For this part of the report, 10 point defects in crystals that contain zirconium were calculated with r2SCAN+D3(BJ) in the unnamed plane-wave code, and their maximum gap near the Fermi level, distance to the site's neighbours and substitution energy are given in the table.

```
crystal	crystal structure	defect	max. gap near the Fermi level (eV)	mean distance to neighbours (Å)	substitution energy (eV)
Ba2ZrO4	I4/mmm	Sr-doped, cell of 35 atoms	3.7	2.819	0.088
ZrSeS	C2/m	Br-doped, cell of 36 atoms	1.0	2.835	0.147
ZrI2Cl2	P2/c	Br-doped, cell of 30 atoms	2.4	2.731	0.435
Zr2Hf3Se10	P-3m1	Te-doped, cell of 45 atoms	0.4	2.873	0.909
ZrPdSn	half-Heusler	Al-doped, cell of 24 atoms	0.6	2.680	0.983
ZrSO	P4/nmm	Sc-doped, cell of 24 atoms	1.3	2.161	1.154
ZrZnN2	P3m1	P-doped, cell of 36 atoms	2.1	2.464	1.335
Ba2ZrTiO6	Fm-3m	N-doped, cell of 40 atoms	1.8	2.073	5.670
SrZrO3	Pnma	In-doped, cell of 40 atoms	4.2	2.138	8.039
ZrO2	P4_2/nmc	Pt-doped, cell of 48 atoms	2.7	2.009	10.680
```

I found that a higher substitution energy usually went together with a smaller distance to the site's neighbours. This did not hold for Te-doped Zr2Hf3Se10 and Sr-doped Ba2ZrO4. The substitution energy of Te-doped Zr2Hf3Se10 was higher, 0.909 eV against 0.088 eV, yet its distance to the site's neighbours was larger, 2.873 Å against 2.819 Å.

The defects had no charge, and the energies assumed that atoms were exchanged with the pure elements.